# Calculated linear thermal expansion coefficient at 300 K and minimum direct gap for crystals of space group R-3c

This brief covers 9 crystals of space group R-3c. For each, it gives linear thermal expansion coefficient at 300 K and minimum direct gap. The values come from PBEsol calculations run in VASP 6.6.1.

```
crystal  linear thermal expansion at 300 K (×10⁻⁶/K)  minimum direct gap (eV)
LuBO3                                              2                     5.36
InF3                                              27                     4.19
La2O3                                              8                     3.99
LiNO3                                             39                     3.39
InBO3                                              5                     3.27
Al2S3                                              8                     2.69
LuBS3                                              1                     2.35
LuBSe3                                             4                     1.87
TaAgO3                                             8                     1.82
```

For linear thermal expansion coefficient at 300 K, LiNO3 leads with 39 ×10⁻⁶/K. LuBS3 comes last with 1 ×10⁻⁶/K. In this set, the minimum direct gap does not follow the linear thermal expansion coefficient at 300 K in any clear way.